We calculate the band gap and effective hole mass of 6 crystals that contain titanium with PBE in Quantum ESPRESSO 7.5, and the table below gives the results. Before these calculations, PBEsol relaxes all crystal structures. We add the mean atomic mass from the formula. It is not a result of the calculations.

| crystal | band gap (eV) | hole mass (mₑ) | mean atomic mass (u) |
|---|---|---|---|
| HfTiPb2O6 (Fm-3m) | 2.46 | 0.5 | 73.68 |
| TiRuBi2O6 (R-3) | 0.32 | 1.6 | 66.29 |
| PbTiO3 (P4mm) | 1.74 | 0.5 | 60.61 |
| ZrTiO4 (P2_1/m) | 3.10 | 2.1 | 33.85 |
| TiSiC2 (P-4m2) | 0.45 | 1.2 | 24.99 |
| Ti3SiO8 (P2/m) | 1.55 | 2.0 | 24.97 |

The band gap does not follow the mean atomic mass in any clear way in this set. ZrTiO4 has the largest band gap in the table, 3.10 eV, and TiRuBi2O6 has the smallest band gap, 0.32 eV.